For this exercise I calculated the minimum direct gap, ionisation energy and mean nearest-neighbour distance of 8 films that contain oxygen with r2SCAN+D3(BJ), running the unnamed code, and collected the results in the table below.

| crystal | crystal structure | film | minimum direct gap (eV) | ionisation energy (eV) | mean nearest-neighbour distance (Å) |
|---|---|---|---|---|---|
| ZrSO(100) | P4/nmm | 19.9 Å | 1.44 | 6.092 | 2.332 |
| ZnGeO3(11-20) | R-3 | 7.5 Å | 2.62 | 7.482 | 1.868 |
| Sr2SnO4(110) | Cmce | 5.2 Å | 2.73 | 4.635 | 2.119 |
| Ba3MoO6(010) | C2/m | 6.0 Å | 2.94 | 4.331 | 2.109 |
| LaScO3(100) | Pnma | 5.8 Å | 3.95 | 5.546 | 2.079 |
| HfO2(110) | P2_1/c | 3.6 Å | 4.61 | 6.745 | 1.978 |
| KClO3(11-20) | R3m | 14.3 Å | 5.64 | 6.687 | 1.754 |
| CO2(001) | P4_12_12 | 16.9 Å | 6.49 | 9.434 | 1.346 |

I see a tendency for minimum direct gap and mean nearest-neighbour distance to move in opposite directions, with some exceptions. Among the exceptions I count Ba3MoO6(010) and ZnGeO3(11-20). Here the crystal with the larger minimum direct gap, Ba3MoO6(010) (2.94 eV against 2.62 eV), has the larger mean nearest-neighbour distance (2.109 Å against 1.868 Å). No crystal in the table has a minimum direct gap above that of CO2(001) (6.49 eV) or below that of ZrSO(100) (1.44 eV).